## Calculated density of states near the Fermi level, mean nearest-neighbour distance and density for crystals of space group P-3m1

The density of states near the Fermi level, mean nearest-neighbour distance and density shown here for 12 crystals of space group P-3m1 were obtained by calculation, with r2SCAN+SOC as the method and the unnamed code as the program. The mean atomic mass is not a calculated result. It follows directly from the formula.

| crystal | mean atomic mass (u) | DOS within 0.2 eV of the Fermi level (states/eV per atom) | mean nearest-neighbour distance (Å) | density (g/cm³) |
|---|---|---|---|---|
| In3Ir2 | 145.78 | 0.58 | 2.7270 | 12.4 |
| AgPtBi2 | 180.23 | 0.40 | 2.8544 | 12.2 |
| WMo3N4 | 65.96 | 0.34 | 2.1592 | 10.9 |
| AuPdSn2 | 135.20 | 0.34 | 2.7681 | 10.6 |
| In2AuSb3 | 131.98 | 0.48 | 2.9024 | 8.2 |
| In3Cu2 | 94.31 | 0.36 | 2.7155 | 8.1 |
| Cu2Sn3 | 96.64 | 0.38 | 2.6843 | 7.6 |
| Ga3Cu2 | 67.25 | 0.36 | 2.4654 | 7.5 |
| Ti3SbO2 | 49.56 | 0.80 | 2.2643 | 6.4 |
| Zr3C2 | 59.54 | 0.52 | 2.2849 | 6.3 |
| Al3Cu2 | 41.61 | 0.21 | 2.4564 | 4.8 |
| Ti3C2 | 33.52 | 0.67 | 2.0976 | 4.6 |

There is a tendency here: where the mean nearest-neighbour distance is larger, the mean atomic mass is mostly higher as well. Al3Cu2 does not fit this tendency: its mean nearest-neighbour distance is larger than that of WMo3N4 (2.4564 Å against 2.1592 Å), yet its mean atomic mass is lower (41.61 u against 65.96 u). In2AuSb3 and In3Ir2 also fail to follow the pattern. The values 2.9024 Å and 2.7270 Å give In2AuSb3 the larger mean nearest-neighbour distance, but In2AuSb3 reaches a mean atomic mass of 131.98 u, which is lower than the 145.78 u of In3Ir2.